### Crystals that contain gallium: formation energy and estimated Vickers hardness

This table holds formation energy and estimated Vickers hardness for 10 crystals that contain gallium. The values come from MACE-MPA-0 calculations run in MACE 0.3.16.

```
crystal     structure  formation energy (eV/atom)  estimated Vickers hardness (GPa)
AlGa4InN6          Cm                       -0.57                             14.15
GaAl3As4         P3m1                       -0.45                              5.08
AlGa2As3           Cm                       -0.40                              4.92
Al2Ga6As7P       P3m1                       -0.39                              5.10
AlGa3P2N2        Cmm2                       -0.39                              6.05
GaIn5As5P          Cm                       -0.26                              3.66
Ga2In2SbP3       Cmm2                       -0.23                              4.34
GaAlSb2         F-43m                       -0.17                              3.88
AlGa2InSb4         Pm                       -0.15                              3.51
GaIn2Sb2P        Imm2                       -0.14                              3.23
```

There is a tendency for the estimated Vickers hardness to be lower in crystals whose formation energy is higher. Compare AlGa3P2N2 with GaAl3As4. With -0.39 eV/atom, AlGa3P2N2 has a higher formation energy than GaAl3As4 (-0.45 eV/atom), and still its estimated Vickers hardness of 6.05 GPa is higher than that of GaAl3As4, which is 5.08 GPa. A mean formation energy of -0.17 eV/atom holds for the 4 crystals that contain antimony, compared with -0.41 eV/atom for the others. GaIn2Sb2P tops the table in formation energy with -0.14 eV/atom, while AlGa4InN6 comes last with -0.57 eV/atom. Keep in mind that these calculations say nothing about whether every crystal here can actually be made. Some exist only on paper.